**Table of band gap and volume per atom for crystals of space group Pm that contain tin**

For 6 crystals of space group Pm that contain tin, the band gap and volume per atom below were calculated with PBE in VASP 6.6.1.

```
crystal       band gap (eV)  volume per atom (Å³)
Si5Ge2Sn               0.27                22.851
Ni3Au3Sn2              0.00                16.218
Ge4Sn2Te4SeS           0.53                28.020
Ni3Ag3Sn2              0.00                16.328
Cd3Sn2PbS6             0.50                23.521
Ni3Cu3Sn2              0.00                13.684
```

Crystals with a larger volume per atom mostly have a larger band gap. The 3 crystals that contain nickel have a mean band gap of 0.00 eV, the others one of 0.43 eV. The band gaps here come from PBE, which usually underestimates them relative to measurement.